For 14 crystals that contain oxygen we compute the volume per atom, shear modulus and transverse speed of sound with MACE-MPA-0 in MACE 0.3.16. The table gives the values. The mean atomic mass does not come from the calculations. It follows from the formula.

\begin{tabular}{lrrrrr}
\hline
crystal & structure & volume per atom (Å³) & mean atomic mass (u) & shear modulus (GPa) & transverse speed of sound (km/s) \\
\hline
Mg6MnO8 & Fm-3m & 10.258 & 22 & 92 & 5.08 \\
Sc2TaNbO8 & Immm & 12.236 & 41 & 86 & 3.94 \\
Mg2SnO4 & spinel & 11.621 & 33 & 68 & 3.79 \\
MgFeS2O8 & C2/m & 12.061 & 23 & 37 & 3.45 \\
Lu2ScTaO7 & Ama2 & 12.454 & 63 & 87 & 3.23 \\
HfNbO4 & P-42\_1m & 12.582 & 56 & 73 & 3.14 \\
ScBO3 & Pmmn & 10.802 & 21 & 31 & 3.13 \\
SrCaC2O6 & R-3 & 13.651 & 25 & 27 & 2.99 \\
SrCaHf2O6 & Pmm2 & 14.148 & 58 & 58 & 2.91 \\
Ca3ZnO4 & P-43m & 16.695 & 31 & 23 & 2.73 \\
Ba3Sn2B6O16 & P-1 & 12.983 & 36 & 31 & 2.62 \\
ZnCd2O3 & C2/m & 12.452 & 56 & 48 & 2.52 \\
Li2PtO2 & Immm & 10.933 & 48 & 44 & 2.46 \\
K8TiPbO8 & P1 & 20.750 & 39 & 14 & 2.14 \\
\hline
\end{tabular}

Sorting by transverse speed of sound, we find that the shear modulus mostly rises along with it. A case that does not fit is the comparison of SrCaC2O6 (transverse speed of sound 2.99 km/s, shear modulus 27 GPa) with ZnCd2O3 (transverse speed of sound 2.52 km/s, shear modulus 48 GPa), where the higher transverse speed of sound is accompanied by a lower shear modulus. Another exception concerns MgFeS2O8 and SrCaHf2O6. The transverse speed of sound of MgFeS2O8 reaches 3.45 km/s, while that of SrCaHf2O6 is 2.91 km/s, but the shear modulus of MgFeS2O8 is lower at 37 GPa compared with 58 GPa for SrCaHf2O6. The transverse speed of sound spans from 2.14 km/s for K8TiPbO8 to 5.08 km/s for Mg6MnO8. For the 3 crystals that contain magnesium, the mean transverse speed of sound is 4.11 km/s, compared with 2.89 km/s for the rest.